## Data set on crystals of the Cu3Au type that contain silver: bulk modulus, Drude plasma energy and volume per atom

This section reports the bulk modulus, Drude plasma energy and volume per atom of 12 crystals of the Cu3Au type that contain silver. The values were calculated with VASP, using PBEsol.

| crystal | bulk modulus (GPa) | Drude plasma energy (eV) | volume per atom (Å³) |
|---|---|---|---|
| Al3Ag | 91 | 10.32 | 16.41 |
| MgAg3 | 95 | 8.67 | 16.98 |
| Ag3Au | 133 | 8.67 | 16.67 |
| InAg3 | 104 | 8.44 | 17.74 |
| AlAg3 | 119 | 8.42 | 16.21 |
| Ag3Pd | 137 | 7.31 | 16.03 |
| AgMo3 | 244 | 6.80 | 15.39 |
| AgPt3 | 242 | 6.61 | 15.26 |
| FeAg3 | 123 | 6.30 | 15.73 |
| Fe3Ag | 180 | 6.04 | 12.58 |
| Ni3Ag | 189 | 5.77 | 11.92 |
| Ag3Ir | 165 | 5.60 | 15.84 |

An inverse relation between volume per atom and bulk modulus is observed: a larger volume per atom mostly goes with a lower bulk modulus. This does not hold for Ag3Au compared with AlAg3. With a larger volume per atom, 16.67 Å³ versus 16.21 Å³, Ag3Au nonetheless has a higher bulk modulus, 133 GPa versus 119 GPa. For InAg3 and Al3Ag, the tendency is not followed either. InAg3 is found to have the larger volume per atom of the two (17.74 Å³ and 16.41 Å³, respectively), whereas the bulk modulus calculated for InAg3 (104 GPa) is higher than that calculated for Al3Ag (91 GPa). The lowest bulk modulus was calculated for Al3Ag, 91 GPa, whereas AgMo3 reaches the highest bulk modulus in the set, 244 GPa.